### Calculated minimum direct gaps of crystals of the CsCl type

Using GPAW with HSE06@PBE, the minimum direct gaps were calculated for 9 crystals of the CsCl type, and the results are gathered in the table. All calculations start from structures that had already been relaxed with PBEsol. Only the mean atomic mass is not computed here. It is fixed by the formula of each crystal.

```
crystal  mean atomic mass (u)  minimum direct gap (eV)
TlBr                      142                     2.27
TlI                       166                     2.35
TlF                       112                     2.77
KI                         83                     4.75
RbI                       106                     4.76
KBr                        60                     5.54
CsBr                      106                     5.74
KCl                        37                     6.73
CsF                        76                     8.23
```

Among these crystals, CsF has the largest minimum direct gap at 8.23 eV, while TlBr has the smallest at 2.27 eV. In this set the mean atomic mass and the minimum direct gap pull in opposite directions: where the mean atomic mass is higher, the minimum direct gap is mostly smaller. Still, there are departures from the trend, such as CsBr and KI. Here CsBr has the higher mean atomic mass, at 106 u against 83 u, while its minimum direct gap is larger, at 5.74 eV against 4.75 eV. On average, the minimum direct gap comes to 2.46 eV for the 3 crystals that contain thallium and to 5.96 eV for the others.